### Crystals that contain antimony: calculated mean nearest-neighbour distance and density

We calculated the mean nearest-neighbour distance and density of 13 crystals that contain antimony with SCAN in VASP. The results are collected in the table below.

| crystal | structure | mean nearest-neighbour distance (Å) | density (g/cm³) |
|---|---|---|---|
| Hf6FeSb2 | P-62m | 2.7621 | 12.7 |
| InNiSb | half-Heusler | 2.6783 | 8.3 |
| CoSb3 | Im-3 | 2.5050 | 7.7 |
| LaZnSbO | P4/nmm | 2.5484 | 6.7 |
| Na2BiSbO6 | R3 | 2.0744 | 5.8 |
| InSb | wurtzite | 2.8209 | 5.7 |
| GaSb | wurtzite | 2.6473 | 5.6 |
| AlIn2BSb4 | Pmm2 | 2.5307 | 5.5 |
| SiGe5Sb8 | Pm | 2.6504 | 5.3 |
| SnSb | zinc blende | 2.9425 | 5.1 |
| AlIn3SbP3 | Cm | 2.5108 | 4.6 |
| AlSb | wurtzite | 2.6697 | 4.2 |
| K3SbS4 | I-43m | 2.6590 | 2.7 |

Hf6FeSb2 has the highest density, 12.7 g/cm³. K3SbS4 has the lowest, 2.7 g/cm³. There is no clear trend linking the density to the mean nearest-neighbour distance in this set of crystals. Consider the series AlSb 4.2 g/cm³, GaSb 5.6 g/cm³, InSb 5.7 g/cm³. One element is replaced by the next one down the same group, and each time the density increases.